For 13 films with (010) faces, the electron affinity, mean nearest-neighbour distance and minimum direct gap were calculated with PBEsol, using Quantum ESPRESSO 7.5, and are given below.

```
crystal           crystal structure    film  electron affinity (eV)  mean nearest-neighbour distance (Å)  minimum direct gap (eV)
YTaO4(010)                   P2_1/c   9.9 Å                   3.771                               1.9541                    3.627
Bi2O3(010)                   P2_1/c   4.0 Å                   2.274                               2.1037                    3.098
LaCO(010)                      C2/m   7.9 Å                   1.829                               1.9365                    2.858
BaSr4O5(010)                   Immm   7.8 Å                   1.239                               2.5291                    2.314
Sr2ZnWO6(010)                P2_1/c  11.2 Å                   3.797                               1.9933                    2.285
TaNbO5(010)                      Cm   9.6 Å                   4.075                               1.8833                    2.164
MgZn3O4(010)                     Cm   6.5 Å                   4.129                               1.9035                    1.831
ZnBeHgTe3(010)                   Cm   8.5 Å                   3.582                               2.4980                    1.565
V2O5(010)                      Pmmn  17.5 Å                   5.629                               1.6919                    1.532
Zn2Cd2TeSe3(010)                 Cm  10.5 Å                   4.074                               2.4948                    1.402
Ta3N5(010)                     Cmcm  10.2 Å                   4.900                               1.9475                    1.283
AuBiO3(010)                    Ama2  19.8 Å                   4.732                               2.0447                    0.864
GaIn2SbAs2(010)                Imm2  12.9 Å                   4.046                               2.5517                    0.522
```

Crystals with a larger minimum direct gap mostly had a smaller electron affinity. The tendency did not hold for V2O5(010) and GaIn2SbAs2(010). V2O5(010) had a minimum direct gap of 1.532 eV and an electron affinity of 5.629 eV, while GaIn2SbAs2(010) had 0.522 eV and 4.046 eV, so the larger minimum direct gap came with the larger electron affinity.